The table lists mean nearest-neighbour distance and minimum direct gap for 9 films that contain gallium, calculated with PBE in the unnamed code.

```
crystal,crystal structure,film,mean nearest-neighbour distance (Å),minimum direct gap (eV)
GaSb(110),–,"11 Å, Sb at the surface",2.6757,0.6
GaAlAs2(100),Pmn2_1,6.1 Å,2.4700,0.4
Ga4SbAsP2(11-20),R3m,6.1 Å,2.4232,0.4
Al2GaIn2P5(11-20),R3m,6.0 Å,2.3962,0.7
Ga2Ag2SeS3(110),–,"8 Å, Se at the surface",2.3699,1.7
AlGa2P3(010),Imm2,11.7 Å,2.3605,1.8
ScAlGaN3(010),C2/c,9.3 Å,2.0387,1.7
Ga3InN4(010),Cm,8.3 Å,1.9467,1.0
GaAlN2(11-20),P3m1,4.8 Å,1.8529,1.5
```

Al2GaIn2P5(11-20) and Ga2Ag2SeS3(110) have nearly the same mean nearest-neighbour distance (2.3962 Å and 2.3699 Å) but clearly different minimum direct gaps (0.7 eV and 1.7 eV). Mean nearest-neighbour distance and minimum direct gap tend to move in opposite directions in this table. AlGa2P3(010) and GaAlN2(11-20) deviate from this tendency. AlGa2P3(010) has the larger mean nearest-neighbour distance of the two (2.3605 Å against 1.8529 Å), yet its minimum direct gap is larger than that of GaAlN2(11-20) (1.8 eV against 1.5 eV). Ga2Ag2SeS3(110) and Ga3InN4(010) also run counter to the tendency. Of the two, Ga2Ag2SeS3(110) has the larger mean nearest-neighbour distance (2.3699 Å versus 1.9467 Å), while its minimum direct gap is larger (1.7 eV versus 1.0 eV).